Table of lattice parameter a, formation energy, elastic constant C11 and elastic constant C12 for crystals with the fluorite structure

For 8 crystals with the fluorite structure we calculated lattice parameter a, formation energy, elastic constant C11 and elastic constant C12 with PBEsol, using the unnamed plane-wave code, and collected the results in the table.

\begin{tabular}{lrrrr}
\hline
crystal & a (Å) & formation energy (eV/atom) & C11 (GPa) & C12 (GPa) \\
\hline
AgSn2 & 6.68 & 0.000 & 86 & 57.0 \\
ZrS2 & 6.19 & -1.360 & 210 & 62.9 \\
NiGe2 & 5.67 & -0.232 & 168 & 102.3 \\
TiO2 & 4.78 & -2.881 & 635 & 88.5 \\
ZnIn2 & 6.50 & 0.044 & 71 & 39.1 \\
GaSn2 & 6.79 & 0.077 & 57 & 46.3 \\
ZrO2 & 5.06 & -3.476 & 550 & 107.2 \\
HfO2 & 5.04 & -3.494 & 576 & 108.7 \\
\hline
\end{tabular}

Of all entries, GaSn2 has the highest formation energy (0.077 eV/atom) and HfO2 the lowest formation energy (-3.494 eV/atom). The elastic constant C11 and the formation energy tend to move in opposite directions: a higher elastic constant C11 usually comes with a lower formation energy.

TiO2 and ZrO2 go against this. The elastic constant C11 is 635 GPa for TiO2 and 550 GPa for ZrO2, while the formation energy is -2.881 eV/atom for TiO2 and -3.476 eV/atom for ZrO2, so TiO2 has the higher formation energy despite its higher elastic constant C11. For the 3 crystals that contain oxygen, the mean formation energy is -3.284 eV/atom. For all other crystals it is -0.294 eV/atom.